Results for crystals that contain oxygen: mean nearest-neighbour distance and elastic constant C44

Calculated values of mean nearest-neighbour distance and elastic constant C44 are given for 7 crystals that contain oxygen. All calculations were carried out in VASP 6.6.1 at the PBEsol level.

\begin{tabular}{lrrr}
\hline
crystal & structure & mean nearest-neighbour distance (Å) & C44 (GPa) \\
\hline
CsMo2BiO8 & P-3m1 & 1.93 & 9 \\
SrSnB2O6 & R-3 & 1.56 & 42 \\
BiVO4 & I4\_1/a & 1.84 & 47 \\
SrAs2O6 & P-31m & 1.93 & 48 \\
CdSnO3 & R32 & 2.11 & 49 \\
Mg5HgO6 & P-6m2 & 2.06 & 55 \\
CeO & rock salt & 2.46 & 60 \\
\hline
\end{tabular}

For most crystals in the table, a higher elastic constant C44 is accompanied by a larger mean nearest-neighbour distance. Against this tendency, the mean nearest-neighbour distance of BiVO4 (1.84 Å) is smaller than that of CsMo2BiO8 (1.93 Å), even though the elastic constant C44 of BiVO4 (47 GPa) is higher than that of CsMo2BiO8 (9 GPa). At the upper end of the range of mean nearest-neighbour distance lies CeO with 2.46 Å. At the lower end lies SrSnB2O6 with 1.56 Å.